### Crystals that contain germanium: elastic constant C44 and Young's modulus

Below are elastic constant C44 and Young's modulus of 15 crystals that contain germanium. All values were calculated with SevenNet-0 using SevenNet.

| crystal | structure | C44 (GPa) | Young's modulus (GPa) |
|---|---|---|---|
| Si3Ge2Sn | P3m1 | 22.37 | 63.54 |
| InGe | zinc blende | 16.71 | 33.67 |
| Cu2Ge | antifluorite | 21.36 | 31.89 |
| Ga2GeSe | I-42d | 13.11 | 31.95 |
| Si6GeC7 | R3m | 102.56 | 296.16 |
| W3MoSi7Ge | I4mm | 51.58 | 158.17 |
| Pd4Si3Ge | R3 | 12.39 | 35.95 |
| ScNiGe | P-62m | 46.47 | 103.34 |
| Si3GeSn2C4 | P3m1 | 10.40 | 83.32 |
| LaTaSiGeO8 | I-4m2 | 5.97 | 86.37 |
| Be2Ge | antifluorite | 22.15 | 52.01 |
| Si14GeSn | R3 | 23.22 | 55.59 |
| Ta3Co3SiGe2 | P-6 | 60.13 | 116.78 |
| CdGeP2 | I-42d | 25.38 | 55.40 |
| Si3GeSn2 | P3m1 | 2.12 | 22.15 |

The elastic constant C44 ranges from 2.12 GPa for Si3GeSn2 to 102.56 GPa for Si6GeC7. As a rule, the entries with higher Young's moduli also show higher elastic constants C44. LaTaSiGeO8 and Cu2Ge go against this: LaTaSiGeO8 has the higher Young's modulus (86.37 GPa against 31.89 GPa), yet its elastic constant C44 is lower, 5.97 GPa against 21.36 GPa.